## Calculated maximum atomic spin moment and density of states near the Fermi level of crystals that contain iron

The table lists 11 crystals that contain iron with their maximum atomic spin moment and density of states near the Fermi level, calculated with PW91 in GPAW. The crystal structures had been relaxed beforehand with PBEsol.

```
crystal	structure	max. spin moment of an atom (μB)	DOS within 0.2 eV of the Fermi level (states/eV per atom)
NbMn2FeO6	R3	3.946	0.409
FePt	P4/mmm	2.822	0.622
Zn2FeW	P4/mmm	2.451	0.484
Sr2Fe2S2OF2	I4/mmm	2.926	0.446
Fe3Co	P4/mmm	2.534	0.670
Ti3Fe5	Im-3m	2.382	0.631
FeNi	R-3m	2.402	0.905
Fe6CoPt	P4/mmm	2.694	0.657
ScFeGe	P-62m	1.606	1.054
CrFeIr4Ge2	R-3m	2.908	0.865
MnFe3	P4/mmm	2.272	0.996
```

Where the density of states near the Fermi level is higher, the maximum atomic spin moment is mostly smaller. Against the tendency, the maximum atomic spin moment of CrFeIr4Ge2 is larger than that of Zn2FeW (2.908 μB against 2.451 μB), although CrFeIr4Ge2 has the higher density of states near the Fermi level (0.865 states/eV per atom against 0.484 states/eV per atom).